This table holds 13 crystals that contain nickel. For each one it gives the elastic constant C33 and minimum optical phonon frequency, as calculated with PET-OMat-S in UPET 0.3.1.

| crystal | structure | C33 (GPa) | min. optical phonon at Γ (cm⁻¹) |
|---|---|---|---|
| NiPd2IrGe2 | P-6m2 | 187.5 | -83.5 |
| Zn4Ni3Pt | R3 | 162.2 | 51.0 |
| Ni2BiBr | P-4m2 | 133.3 | 60.2 |
| Ni2PI | P-6m2 | 126.0 | 45.8 |
| Ni2CuAuSn2 | P-3m1 | 180.3 | 55.3 |
| Co3Ni3Pd | R3 | 333.3 | 145.1 |
| VFeNi3Pt3 | P-4m2 | 281.4 | 84.4 |
| Ni2Rh | CdI2 type | 392.0 | 113.7 |
| Ni2Ir3Si10 | I4/mmm | 214.8 | 57.6 |
| CoNi3N | R3m | 198.3 | 99.0 |
| CsFeNiAs2 | I-4m2 | 52.2 | 61.6 |
| V2CoNi2Si4 | P3m1 | 202.0 | 106.2 |
| In2Ni2Cu | P3m1 | 202.0 | 75.7 |

As a rule, the elastic constant C33 is higher where the minimum optical phonon frequency is higher. The rule does not always hold. Compare CsFeNiAs2 and NiPd2IrGe2: minimum optical phonon frequency 61.6 cm⁻¹ and -83.5 cm⁻¹, elastic constant C33 52.2 GPa and 187.5 GPa. Here the crystal with the higher minimum optical phonon frequency has the lower elastic constant C33, against the trend. Of the crystals here, 3 contain cobalt. For them the mean minimum optical phonon frequency is 116.8 cm⁻¹, against 52.2 cm⁻¹ for the others. Of all crystals here, Co3Ni3Pd has the highest minimum optical phonon frequency. Its value is 145.1 cm⁻¹. The lowest minimum optical phonon frequency belongs to NiPd2IrGe2, with -83.5 cm⁻¹. A negative value in this table marks an imaginary phonon frequency. An imaginary frequency means that the structure is not stable in this form. Some of these crystals exist only on paper. Calculations like these do not show which ones can be made.